For 11 crystals of two elements we calculated the band gaps with G0W0@PBE, using VASP. The results are collected in the table below. Structural relaxation was done separately, with PBE+D3(BJ), ahead of the calculations reported here. The mean atomic mass is listed for reference only. It is taken from the formula and was not calculated.

```
crystal    structure  mean atomic mass (u)  band gap (eV)
AlCl3           C2/m                  33.3            7.9
BaCl2      CdI2 type                  69.4            7.3
CdF2          rutile                  50.1            5.5
NaI         I4_1/amd                  74.9            4.6
GaS         P6_3/mmc                  50.9            2.4
ZnSe     zinc blende                  72.2            2.4
NbCl4           C2/m                  46.9            2.2
ZnO         wurtzite                  40.7            1.9
ZrS3          P2_1/m                  46.9            1.9
SnS2           Fd-3m                  60.9            1.8
Bi2S3           R-3m                 102.8            0.9
```

There is no clear connection here between mean atomic mass and band gap. The band gap spans a range from 0.9 eV for Bi2S3 up to 7.9 eV for AlCl3.